Listed: band gaps of 16 crystals that contain yttrium, computed with PBEsol in GPAW 26.7.0. Structures were relaxed beforehand with r2SCAN, not with the method used here. The mean atomic mass is given by the chemical formula alone and was not calculated.

<table>
<tr><th>crystal</th><th>band gap (eV)</th><th>mean atomic mass (u)</th></tr>
<tr><td>Y2Si2O7 (C2/m)</td><td>4.8</td><td>31.5</td></tr>
<tr><td>YNbO4 (Cmmm)</td><td>2.3</td><td>41.0</td></tr>
<tr><td>YNbO4 (P-4m2)</td><td>1.6</td><td>41.0</td></tr>
<tr><td>YGaO3 (C2/m)</td><td>3.3</td><td>41.3</td></tr>
<tr><td>Y2Si2S7 (C2/m)</td><td>1.3</td><td>41.7</td></tr>
<tr><td>YAl2BiO6 (P-3m1)</td><td>1.8</td><td>44.8</td></tr>
<tr><td>LuYSc2O6 (R32)</td><td>3.5</td><td>45.0</td></tr>
<tr><td>YSc2P3 (P4/mmm)</td><td>0.0</td><td>45.3</td></tr>
<tr><td>BaYCu2O5 (P4/mmm)</td><td>0.0</td><td>48.1</td></tr>
<tr><td>YScInN3 (Pm)</td><td>1.1</td><td>48.5</td></tr>
<tr><td>YGa2InN4 (I-4)</td><td>1.3</td><td>49.9</td></tr>
<tr><td>YSc2As3 (P4/mmm)</td><td>0.0</td><td>67.3</td></tr>
<tr><td>Li2YSbTe2Se2 (P2/m)</td><td>0.7</td><td>79.7</td></tr>
<tr><td>Li2YSbTe3Se (Pm)</td><td>1.0</td><td>85.8</td></tr>
<tr><td>YGa3Te4 (I422)</td><td>0.0</td><td>101.1</td></tr>
<tr><td>YNb6Sn6 (P6/mmm)</td><td>0.0</td><td>104.5</td></tr>
</table>

YGaO3 and Y2Si2S7 have nearly the same mean atomic mass (41.3 u and 41.7 u), but their band gap differs clearly: 3.3 eV against 1.3 eV. A higher mean atomic mass mostly goes with a smaller band gap here.

Against this trend, the band gap of LuYSc2O6 (3.5 eV) is larger than that of YNbO4 (P-4m2) (1.6 eV), even though the mean atomic mass of LuYSc2O6 (45.0 u) is higher than that of YNbO4 (P-4m2) (41.0 u). Averaged over the 7 crystals that contain oxygen, the band gap is 2.5 eV. Over the remaining crystals it is 0.6 eV.